## Calculated bulk modulus and mean nearest-neighbour distance of crystals of the CsCl type that contain copper

We calculated the bulk modulus and mean nearest-neighbour distance for 6 crystals of the CsCl type that contain copper with r2SCAN in VASP 6.6.1. The results are given in the table.

| crystal | bulk modulus (GPa) | mean nearest-neighbour distance (Å) |
|---|---|---|
| TiCu | 138 | 2.6551 |
| HfCu | 139 | 2.7821 |
| ScCu | 96 | 2.8083 |
| NbCu | 180 | 2.6923 |
| YCu | 75 | 3.0038 |
| CuPd | 174 | 2.5839 |

In this set, the mean nearest-neighbour distance ranged from 2.5839 Å for CuPd to 3.0038 Å for YCu. On the whole, the mean nearest-neighbour distance was smaller where the bulk modulus was higher. This did not hold for HfCu and TiCu. Although the bulk modulus was higher for HfCu (139 GPa) than for TiCu (138 GPa), the mean nearest-neighbour distance of HfCu (2.7821 Å) was larger than that of TiCu (2.6551 Å).